Below are 17 elemental crystals with their density and mean nearest-neighbour distance, all computed with SevenNet-0 using SevenNet.

| crystal | density (g/cm³) | mean nearest-neighbour distance (Å) |
|---|---|---|
| Pt (bcc) | 20.6 | 2.735 |
| Pb (fcc) | 10.8 | 3.563 |
| Ti (bcc) | 4.6 | 2.816 |
| Co (P6_3/mmc) | 9.0 | 2.481 |
| Zr (bcc) | 6.6 | 3.106 |
| Mo (bcc) | 10.0 | 2.743 |
| Pd (bcc) | 11.4 | 2.723 |
| Cu (P6_3/mmc) | 8.9 | 2.555 |
| Sn (P6/mmm) | 6.9 | 3.049 |
| La (hcp) | 6.2 | 3.743 |
| Y (hcp) | 4.5 | 3.584 |
| Al (bcc) | 2.7 | 2.787 |
| W (fcc) | 18.5 | 2.860 |
| Sb (P4/mmm) | 6.7 | 3.107 |
| C (P6_3/mmc) | 3.5 | 1.545 |
| Pd (fcc) | 11.4 | 2.797 |
| Mn (fcc) | 8.5 | 2.481 |

The density is highest for Pt (20.6 g/cm³) and lowest for Al (2.7 g/cm³). A plot of density against mean nearest-neighbour distance for these crystals would show scatter rather than a trend. Although Ti and W almost match in mean nearest-neighbour distance, at 2.816 Å and 2.860 Å, their densities differ clearly, at 4.6 g/cm³ and 18.5 g/cm³.